Calculated density of states near the Fermi level and work function of sheets that contain tellurium

This table holds calculated density of states near the Fermi level and work function for 8 sheets that contain tellurium. The calculations used PBE as implemented in GPAW. The structures used here were first relaxed with PBE+D3(BJ).

```
crystal                        form  DOS within 0.2 eV of the Fermi level (states/eV per atom)  work function (eV)
In2Te3                     2 layers                                                      0.340               5.184
TiSbTe2Se2                 2 layers                                                      0.347               5.110
ZrTe2       turned 180°, Te over Te                                                      0.305               4.771
ZrHfNbTe6                  2 layers                                                      0.534               4.689
PtTe                   single layer                                                      0.596               4.508
WMoTe4                     2 layers                                                      0.234               4.411
WTe2                   single layer                                                      0.172               4.356
FeTe                       3 layers                                                      0.649               4.191
```

Range of the density of states near the Fermi level: from 0.172 states/eV per atom for WTe2 to 0.649 states/eV per atom for FeTe. No clear relation between the work function and the density of states near the Fermi level is seen in this table.